Fluorine interstitials in crystals that contain fluorine: maximum atomic spin moment and maximum shift of a host atom

For 8 fluorine interstitials in crystals that contain fluorine, the maximum atomic spin moment and maximum shift of a host atom were calculated with PBE using the unnamed code, and the results are collected below.

```
crystal	crystal structure	defect	max. spin moment of an atom (μB)	max. shift of a host atom (Å)
Rb2IrF6	P-3m1	F interstitial, cell of 28 atoms	0.493	0.82
ZrZnF6	Fm-3m	F interstitial, cell of 33 atoms	0.459	1.53
ZnF2	P4_2/mnm	F interstitial, cell of 25 atoms	0.435	0.93
LiF	rock salt	F interstitial, cell of 33 atoms	0.406	0.90
BaLiF3	cubic perovskite	F interstitial, cell of 41 atoms	0.376	0.61
CsTlSnF6	P3m1	F interstitial, cell of 28 atoms	0.195	0.97
Ca3PbF8	P4/mmm	F interstitial, cell of 25 atoms	0.173	1.40
AgHF2	R-3m	F interstitial, cell of 53 atoms	0.086	0.65
```

The F interstitial in Rb2IrF6 has the largest maximum atomic spin moment in the table, at 0.493 μB, and the F interstitial in AgHF2 the smallest, at 0.086 μB. Knowing the maximum shift of a host atom of a crystal in this table tells you little about its maximum atomic spin moment.